## A table of distance to the site's neighbours, density of states near the Fermi level and change in volume per atom for point defects in crystals that contain silicon

We calculated the distance to the site's neighbours, density of states near the Fermi level and change in volume per atom of 12 point defects in crystals that contain silicon with r2SCAN, using VASP, and collected the results in the table.

| crystal | crystal structure | defect | mean distance to neighbours (Å) | DOS within 0.4 eV of the Fermi level (states/eV per atom) | change in volume (%) |
|---|---|---|---|---|---|
| NiPdSi2 | Pmm2 | 25% C | 2.538 | 0.307 | -2.171 |
| Si7Ge3Sn2 | P3m1 | 4.76% P | 2.472 | 0.132 | -0.341 |
| Si6GeC | R3m | Ga-doped, cell of 32 atoms | 2.297 | 0.117 | -0.272 |
| Si8Ge7C | Amm2 | 14.3% As | 2.394 | 0.134 | -0.263 |
| Ti3NbSi2Ge2 | Pmmm | 12.5% Al | 2.766 | 0.556 | 0.082 |
| PtSi | Pnma | 6.25% Ga | 2.659 | 0.220 | 0.188 |
| ZrNi2Si2 | I4/mmm | Cu-doped, cell of 25 atoms | 2.304 | 0.511 | 0.484 |
| TiWSi2 | P-6m2 | 25% Ga | 2.835 | 0.525 | 1.212 |
| Ni4Si3Ge | Pmm2 | 8.33% As | 2.534 | 0.332 | 1.313 |
| TaIrSi | Pnma | 25% Ga | 2.622 | 0.370 | 1.380 |
| TiCoNiSi6 | P3m1 | 16.7% Ga | 2.581 | 0.333 | 2.677 |
| SiGe2C | R3m | 14.3% S | 2.204 | 0.171 | 5.143 |

The density of states near the Fermi level ranges from 0.117 states/eV per atom for Ga-doped Si6GeC up to 0.556 states/eV per atom for Ti3NbSi2Ge2 with 12.5% Al. Crystals with a larger distance to the site's neighbours mostly have a higher density of states near the Fermi level as well. Not every pair follows this. For PtSi with 6.25% Ga and Cu-doped ZrNi2Si2 the distance to the site's neighbours is 2.659 Å and 2.304 Å, and the density of states near the Fermi level is 0.220 states/eV per atom and 0.511 states/eV per atom, so PtSi with 6.25% Ga has the larger distance to the site's neighbours but the lower density of states near the Fermi level.